Data set of change in volume per atom and distance to the site's neighbours for tantalum-doped crystals

Each row of the table is one of 16 tantalum-doped crystals, and the columns give the change in volume per atom and distance to the site's neighbours. All values come from calculations with r2SCAN, run in the unnamed plane-wave code.

```
crystal    crystal structure                      defect  change in volume (%)  mean distance to neighbours (Å)
LaVO4                 P2_1/c  Ta-doped, cell of 24 atoms                  1.76                             1.86
YVO4                  I4_1/a  Ta-doped, cell of 24 atoms                  1.60                             1.86
CaTiO3                  Pnma  Ta-doped, cell of 40 atoms                  1.34                             1.97
IrO2                P4_2/mnm  Ta-doped, cell of 24 atoms                  1.81                             1.98
SrZrTeO6                P312  Ta-doped, cell of 54 atoms                 −0.03                             2.00
SrHfO3                  Pnma  Ta-doped, cell of 40 atoms                 −0.55                             2.03
BaHfN2                P4/nmm  Ta-doped, cell of 32 atoms                 −0.76                             2.07
WN                  wurtzite  Ta-doped, cell of 36 atoms                  0.65                             2.07
Ti3AlC                 Pm-3m  Ta-doped, cell of 40 atoms                  0.29                             2.14
NbN                   I4_1md  Ta-doped, cell of 36 atoms                 −0.04                             2.22
Cu2ZnSnS4              I-42m  Ta-doped, cell of 32 atoms                 −0.55                             2.34
PbSe               rock salt  Ta-doped, cell of 32 atoms                 −2.12                             2.73
ZnTe             zinc blende  Ta-doped, cell of 32 atoms                  1.71                             2.73
AuSn               NiAs type  Ta-doped, cell of 32 atoms                 −0.82                             2.74
ZrTi2Ga4              I4/mmm  Ta-doped, cell of 28 atoms                 −1.30                             2.74
ThIr2            cubic Laves  Ta-doped, cell of 24 atoms                 −1.57                             3.12
```

- Averaged over the 6 crystals that contain oxygen, the distance to the site's neighbours is 1.95 Å. For the remaining crystals the mean is 2.49 Å.
- The change in volume per atom and the distance to the site's neighbours tend to run in opposite directions here: a larger change in volume per atom usually comes with a smaller distance to the site's neighbours.
- Ta-doped ZnTe and Ta-doped SrHfO3 go against this tendency. The change in volume per atom of Ta-doped ZnTe (1.71 %) is larger than that of Ta-doped SrHfO3 (−0.55 %), yet its distance to the site's neighbours (2.73 Å) is larger than the distance to the site's neighbours of Ta-doped SrHfO3 (2.03 Å).